Calculations with PBE, carried out in CP2K, gave the gap between filled and empty levels and maximum atomic spin moment of 7 point defects in crystals that contain germanium shown in the table. Prior to these calculations, the structures were relaxed with r2SCAN.

```
crystal    crystal structure                                      defect  gap between filled and empty levels (eV)  max. spin moment of an atom (μB)
Si2GeO6                   C2           Cu interstitial, cell of 37 atoms                                       0.7                               0.4
Mg4SiGeO8               P3m1  Mg vacancy (site 1 of 2), cell of 27 atoms                                       0.0                               0.4
SiGe3O8                   C2                  In-doped, cell of 24 atoms                                       0.0                               0.3
Mg2SiGeO6                 R3                  In-doped, cell of 40 atoms                                       0.0                               0.1
HfGe2SnO8                I-4  Ge vacancy (site 1 of 2), cell of 23 atoms                                       0.8                               0.8
GeBi2O5               Cmc2_1                  Sb-doped, cell of 32 atoms                                       0.4                               0.5
Mg2SiGeN4                 Pc                   O-doped, cell of 32 atoms                                       0.3                               0.7
```

Grouping the crystals showed that the 3 that contain magnesium had an average gap between filled and empty levels of 0.1 eV, while the remaining ones had an average of 0.5 eV. Crystals with a larger gap between filled and empty levels generally had a larger maximum atomic spin moment, although the trend was not strict. Compared with O-doped Mg2SiGeN4, the Cu interstitial in Si2GeO6 had a larger gap between filled and empty levels (0.7 eV against 0.3 eV) but a smaller maximum atomic spin moment (0.4 μB against 0.7 μB), contrary to the trend.